**Calculated distance to the site's neighbours and change in volume per atom for point defects in crystals that contain platinum**

The distance to the site's neighbours and change in volume per atom shown for the following 14 point defects in crystals that contain platinum were obtained by calculation, with PBE as the method and VASP as the code.

```
crystal,crystal structure,defect,mean distance to neighbours (Å),change in volume (%)
SrPtAs,P6_3/mmc,12.5% Ca,3.3264,-0.920
ZnPt,P4/mmm,25% Pd,2.7546,-0.376
LiPt2,cubic Laves,12.5% Bi,3.1945,2.016
FeNiPt2,P4/mmm,25% Mn,2.7082,0.556
Pt3IrSi4,Pm,6.25% Ga,2.6535,0.414
LaLuPt2Bi2,R3m,12.5% Pb,2.8887,0.120
PdPt,R-3m,"Pb-doped, cell of 32 atoms",2.8447,1.564
Zn2Pt,antifluorite,"Au-doped, cell of 24 atoms",2.6726,1.096
PdPt3Si4,Pm,6.25% As,2.7091,1.094
PtBi2,P31m,"Sb-doped, cell of 27 atoms",2.6638,-0.605
BaPt2S3,P4_12_12,"Ca-doped, cell of 24 atoms",3.4695,-1.134
PdPtRu2Si4,Pm,12.5% Zn,2.5887,0.939
PtAs2,Pa-3,3.12% S,2.4804,0.126
PdPt2IrSi4,Pm,25% Al,2.6131,1.355
```

The largest change in volume per atom in the table belongs to LiPt2 with 12.5% Bi, at 2.016 %, and the smallest to Ca-doped BaPt2S3, at −1.134 %. No clear trend links the change in volume per atom to the distance to the site's neighbours in the data shown. Taking only the 4 crystals that contain palladium, the change in volume per atom averages 1.238 %. The remaining crystals average 0.129 %.